# Minimum direct gaps for a set of crystals that contain selenium

We calculated the minimum direct gaps of 6 crystals that contain selenium with rSCAN, using VASP, and collected the results in the table below. The geometries come from an earlier relaxation with HSE06. The mean atomic mass is not a calculated result. It follows directly from the formula.

| crystal | minimum direct gap (eV) | mean atomic mass (u) |
|---|---|---|
| ZnAl4As4Se (R3m) | 2.060 | 55.2 |
| In2Ag2TeSe3 (C2) | 0.413 | 101.2 |
| Ge4Te3Se (Cm) | 0.490 | 94.0 |
| GeSe2 (I-42d) | 2.238 | 76.9 |
| Al2Ag2TeSe3 (C2) | 1.643 | 79.3 |
| Ga2Ag2TeSe3 (C2) | 0.747 | 90.0 |

The minimum direct gap is largest for GeSe2 (2.238 eV) and smallest for In2Ag2TeSe3 (0.413 eV). Crystals with a larger minimum direct gap tend to have a lower mean atomic mass, though not in every case. One exception is GeSe2 compared with ZnAl4As4Se: GeSe2 has the larger minimum direct gap of the two (2.238 eV against 2.060 eV), yet its mean atomic mass is higher (76.9 u against 55.2 u). The series Al2Ag2TeSe3 1.643 eV, Ga2Ag2TeSe3 0.747 eV, In2Ag2TeSe3 0.413 eV differs in one element only, taken further down the same group each time. The minimum direct gap goes down at each step.

Whether all of these crystals can be made is not something these calculations show, and a few exist only on paper.